## Calculated lattice parameter a and density of crystals of space group P6_3/mmc that contain nitrogen

The lattice parameter a and density of 10 crystals of space group P6_3/mmc that contain nitrogen were calculated with r2SCAN+SOC in the unnamed code, and the results are collected in the following table. Note that the column for the mean atomic mass comes from the formula alone and not from the calculations.

```
crystal,mean atomic mass (u),a (Å),density (g/cm³)
Ti2SiN,34.46,2.972,4.68
TiMoN2,42.96,2.853,7.27
YN,51.46,4.018,4.98
NbMoN2,54.22,2.901,8.64
MoN,54.98,2.846,9.14
MgWN2,59.04,2.909,10.13
ScTaN2,63.48,3.057,9.84
YTaN2,74.47,3.171,10.26
TaMoN2,76.23,2.895,12.18
CdWN2,81.07,2.962,11.90
```

Of all the crystals in the table, YN has the largest lattice parameter a, 4.018 Å, and MoN the smallest, 2.846 Å. No clear connection between the density and the lattice parameter a can be read from these values. For the 4 crystals that contain molybdenum, the lattice parameter a averages 2.874 Å, whereas the remaining crystals have a mean of 3.181 Å.